We consider 8 sheets that contain bismuth. Their energy above the bulk, mean nearest-neighbour distance and effective hole mass were calculated with the unnamed plane-wave code at the rVV10 level and are listed below.

```
crystal	form	energy above the bulk (J/m²)	mean nearest-neighbour distance (Å)	hole mass (mₑ)
Bi2Te3	single layer	0.41	3.1461	0.555
SnBiSbTe4	single layer	0.43	3.1306	0.190
Bi3SbTe6	2 layers	0.43	3.1158	0.242
Bi3SbTe5Se	2 layers	0.43	3.0442	0.223
ScBiSb2Te6	single layer	0.41	2.9964	0.831
BiSbTeSe2	single layer	0.43	2.9530	0.507
GeBiTe3	single layer	0.37	2.7212	0.761
SiBiTe3	3 layers	0.37	2.6486	0.547
```

On the whole, the crystals with the higher energy above the bulk are those with the smaller effective hole mass. ScBiSb2Te6 and SiBiTe3 form an exception: with energy above the bulk values of 0.41 J/m² and 0.37 J/m², the effective hole mass of ScBiSb2Te6 (0.831 mₑ) is larger than that of SiBiTe3 (0.547 mₑ). Of the crystals listed, ScBiSb2Te6 has the largest effective hole mass, 0.831 mₑ, and SnBiSbTe4 the smallest, 0.190 mₑ. Of the crystals in the table, 5 contain antimony. Their mean effective hole mass is 0.399 mₑ, and that of the others 0.621 mₑ.